### Crystals that contain gallium: density and mean nearest-neighbour distance

The table below lists the density and mean nearest-neighbour distance of 16 crystals that contain gallium, all calculated with PBE in VASP.

| crystal | structure | density (g/cm³) | mean nearest-neighbour distance (Å) |
|---|---|---|---|
| Ta6GaPb | Pm-3 | 15.288 | 2.69 |
| Nb6GaSn | Pm-3 | 8.566 | 2.65 |
| GaInN2 | C2/m | 7.484 | 2.10 |
| ScGaInN3 | P-3m1 | 6.570 | 2.23 |
| ScGaIn2O6 | R-3 | 6.022 | 2.05 |
| GaFe2N3 | Imm2 | 5.982 | 1.86 |
| GaIn3Te4 | I422 | 5.930 | 3.04 |
| AlGaBiSb | I2_12_12_1 | 5.591 | 2.72 |
| AlGaIn3Sb4As | Cm | 5.159 | 2.69 |
| AlGa2InSb4 | R3m | 5.033 | 2.71 |
| Ga5As4P | I-4m2 | 4.877 | 2.46 |
| Al2Ga2AsN3 | Cm | 4.658 | 2.01 |
| Ga3InSbP3 | Pmm2 | 4.630 | 2.45 |
| ScGaN2 | P-4m2 | 4.476 | 2.03 |
| Sc6GaInN8 | Fmm2 | 4.353 | 2.10 |
| AlGa3AsP3 | Amm2 | 3.895 | 2.39 |

In this table I can't see any clear relation between mean nearest-neighbour distance and density. With a mean nearest-neighbour distance of 2.69 Å for Ta6GaPb and 2.72 Å for AlGaBiSb, the two are close in that respect, yet the density is quite different (15.288 g/cm³ versus 5.591 g/cm³).